Consider the 7 crystals of three elements in the table below, whose bulk modulus, transverse speed of sound, heat capacity at 300 K and Grüneisen parameter have been obtained from PET-OMAD-S calculations run in UPET.

| crystal | structure | bulk modulus (GPa) | transverse speed of sound (km/s) | isobaric heat capacity at 300 K (J/(K·mol of atoms)) | Grüneisen parameter at 300 K |
|---|---|---|---|---|---|
| Ti2NbB6 | R-3m | 231 | 6.492 | 15.5 | 1.54 |
| MgSiO3 | R-3 | 197 | 5.754 | 16.2 | 1.31 |
| HfTi2B6 | R-3m | 224 | 5.686 | 15.6 | 1.24 |
| Al3P2N | P3m1 | 99 | 4.124 | 20.0 | 0.98 |
| InAlN2 | I-42d | 162 | 3.653 | 17.7 | 0.62 |
| AlInAs2 | R3m | 60 | 2.457 | 23.1 | 0.46 |
| Y2ZnHg | Heusler | 65 | 1.911 | 24.9 | 1.59 |

Of all the crystals in the table, Ti2NbB6 has the highest bulk modulus, 231 GPa, and AlInAs2 the lowest, 60 GPa. Broadly speaking, the crystals with a higher heat capacity at 300 K are those with a lower bulk modulus, though the link is a tendency rather than a rule. Y2ZnHg and AlInAs2 go against this tendency. Y2ZnHg has the higher heat capacity at 300 K (24.9 J/(K·mol of atoms) against 23.1 J/(K·mol of atoms)), yet its bulk modulus is higher: 65 GPa against 60 GPa. Taking the 3 crystals that contain aluminium as one group, we find a mean bulk modulus of 107 GPa, and for all other crystals 179 GPa.